## Computed elastic constant C12, elastic constant C33 and elastic constant C11 of crystals of two elements

Below are 13 crystals of two elements. For each one, the table shows the elastic constant C12, elastic constant C33 and elastic constant C11 that come out of our AM05 calculations in VASP 6.6.1.

```
crystal,C12 (GPa),C33 (GPa),C11 (GPa)
PbS (wurtzite),57.4,107.2,56.22
AlCl3 (R-3c),4.0,102.1,67.08
Y2Se3 (P-3m1),53.0,65.6,76.44
SiO2 (P3_221),-4.4,85.0,80.40
MgS (wurtzite),47.9,77.3,84.38
AlSb (wurtzite),35.4,108.1,94.27
AlF3 (R-3c),-50.8,159.8,95.02
InAu2 (I4/mmm),96.1,232.9,110.79
SiGe (R-3m),43.5,170.9,162.41
In2Ir (P4/mmm),53.5,222.8,179.26
PtAs (NiAs type),141.2,328.4,195.33
GaN (wurtzite),123.9,381.1,345.14
AlN (wurtzite),137.3,353.4,380.64
```

The elastic constant C33 runs from 65.6 GPa for Y2Se3 up to 381.1 GPa for GaN. If we compare any two crystals, the one with the higher elastic constant C11 most often has the higher elastic constant C33 as well. One exception shows up with MgS and PbS: MgS has the higher elastic constant C11 (84.38 GPa against 56.22 GPa), and still its elastic constant C33 is lower, 77.3 GPa against 107.2 GPa.